# Screening of crystals that contain rubidium: maximum atomic spin moment, formation energy and band gap on the k-point mesh

The table below lists the maximum atomic spin moment, formation energy and band gap on the k-point mesh of 8 crystals that contain rubidium, calculated with PBE in VASP. A gap below 0.1 eV counts as zero. The column for mean atomic mass is derived from the chemical formulae rather than from the calculations.

| crystal | structure | max. spin moment of an atom (μB) | formation energy (eV/atom) | mean atomic mass (u) | gap on the k-point mesh (eV) |
|---|---|---|---|---|---|
| Rb7VAs3P | Pmn2_1 | 0.0 | -0.351 | 75.4 | 0.7 |
| Rb2Mn5As4 | Cmcm | 3.8 | -0.206 | 67.8 | 0.3 |
| Rb2Mn5Sb4 | Cmcm | 3.9 | -0.029 | 84.8 | 0.2 |
| RbKNiSb2 | Cmcm | 0.0 | -0.347 | 85.4 | 0.1 |
| Rb5FeP2 | P6_3/mmc | 2.8 | -0.092 | 68.1 | 0.0 |
| RbKVSb | Pbcm | 2.7 | 0.128 | 74.3 | 0.0 |
| Rb4Ni7Sn2 | R-3m | 0.7 | 0.314 | 76.2 | 0.0 |
| Rb2V2Zn5Sb2 | Cmcm | 0.5 | 0.187 | 76.7 | 0.0 |

Crystals with a larger band gap on the k-point mesh tend to have a lower formation energy, although the trend is not without exceptions. An exception is Rb2Mn5As4. Its band gap on the k-point mesh (0.3 eV) is larger than that of RbKNiSb2 (0.1 eV), yet its formation energy, -0.206 eV/atom, is higher than the -0.347 eV/atom of RbKNiSb2.